**Point defects in crystals that contain sulfur and their distance to the site's neighbours and density of states near the Fermi level**

We use the unnamed code with r2SCAN+D3(BJ) to calculate the distance to the site's neighbours and density of states near the Fermi level of 10 point defects in crystals that contain sulfur. The table shows the results.

```
crystal,crystal structure,defect,mean distance to neighbours (Å),DOS within 0.4 eV of the Fermi level (states/eV per atom)
NbMoS4,Cm,"Bi-doped, cell of 36 atoms",2.990,0.37
Hf2TeSe2S,P3m1,"Sb-doped, cell of 24 atoms",2.928,0.17
NbS2,CdI2 type,2.78% Se,2.644,0.49
PtTeS,P-3m1,"Cl-doped, cell of 24 atoms",2.637,0.31
TaMoSe2S2,P-6m2,"As-doped, cell of 24 atoms",2.574,0.36
TaS2,R-3m,"In-doped, cell of 24 atoms",2.555,0.39
Hf3Te2S4,P3m1,"Ta-doped, cell of 36 atoms",2.510,0.27
Nb2WMoS8,Pmm2,"Ga-doped, cell of 48 atoms",2.490,0.37
TaW2MoS8,Pmm2,12.5% Nb,2.454,0.25
Ta2WMoS8,Cm,"P-doped, cell of 24 atoms",2.432,0.41
```

Sorting the crystals by density of states near the Fermi level does not bring the distance to the site's neighbours into any clear order. If we split the table, the 3 crystals that contain tungsten reach a mean distance to the site's neighbours of 2.459 Å, and the rest reach 2.691 Å.